## Computed density, mean nearest-neighbour distance and net spin moment per atom for a set of crystals of space group C2/m

For 10 crystals of space group C2/m, the density, mean nearest-neighbour distance and net spin moment per atom were calculated with PBEsol. The program used was VASP. The table below shows the results.

```
crystal,density (g/cm³),mean nearest-neighbour distance (Å),net moment per atom (μB)
CrAu4,16.97,2.815,0.0
NiAu,15.53,2.536,0.2
CoNi3,9.41,2.439,0.9
Fe3Ni8Ru,9.37,2.460,1.1
CoCu,9.36,2.409,0.8
Ba2NdNbO6,6.59,2.162,0.3
Li3Co2AgO6,5.18,1.911,0.0
Mn3CrAgO8,4.75,1.934,0.0
Mn5S8,4.67,2.237,0.1
KCr3O8,3.03,1.760,0.2
```

Of all crystals in the table, CrAu4 has the largest mean nearest-neighbour distance and KCr3O8 the smallest. The mean nearest-neighbour distance and the density tend to rise together: a larger mean nearest-neighbour distance usually goes with a higher density. Compare Mn5S8 and Li3Co2AgO6. Mn5S8 has the larger mean nearest-neighbour distance, 2.237 Å against 1.911 Å. Its density, however, is lower: 4.67 g/cm³ against 5.18 g/cm³.